Results for point defects in crystals that contain tellurium: defect formation energy, maximum gap near the Fermi level and maximum shift of a host atom

The table lists defect formation energy, maximum gap near the Fermi level and maximum shift of a host atom for 7 point defects in crystals that contain tellurium, calculated with WC in SIESTA 5.4.2.

```
crystal,crystal structure,defect,defect formation energy (eV),max. gap near the Fermi level (eV),max. shift of a host atom (Å)
MgCdTe2,P3m1,"Mg interstitial, cell of 37 atoms",0.5,0.72,2.869
Mg2ZnCdTe4,Cm,"Te vacancy (next to 1 Cd, 2 Mg and 1 Zn), cell of 31 atoms",3.1,1.46,1.343
Zn5TeC2,P-62m,"Zn vacancy (site 2 of 2), −2% biaxial strain in the (0001) plane, cell of 23 atoms",2.2,0.33,0.419
TlBiTeSe,R3m,"Te-on-Se antisite, cell of 28 atoms",0.4,0.27,0.186
BiSb3Te3S3,–,"S vacancy (next to 2 Bi and 1 Sb), sheet, cell of 19 atoms",1.6,0.58,0.212
KNaTe,Pnma,"Te vacancy, cell of 23 atoms",3.9,0.97,0.431
CdTe,zinc blende,"Te vacancy, cell of 31 atoms",2.2,1.06,0.654
```

In most cases a larger maximum shift of a host atom comes with a larger maximum gap near the Fermi level. The Mg interstitial in MgCdTe2 and the Te vacancy in CdTe run against this: the Mg interstitial in MgCdTe2 has the larger maximum shift of a host atom (2.869 Å against 0.654 Å), yet its maximum gap near the Fermi level is smaller, 0.72 eV against 1.06 eV. The maximum gap near the Fermi level is largest for the Te vacancy in Mg2ZnCdTe4 and smallest for the Te-on-Se antisite in TlBiTeSe, at 1.46 eV and 0.27 eV. Mean maximum gap near the Fermi level: 1.08 eV for the 3 crystals that contain cadmium, 0.54 eV for the rest.

For each defect: neutral charge, atoms added or removed via the pure elements.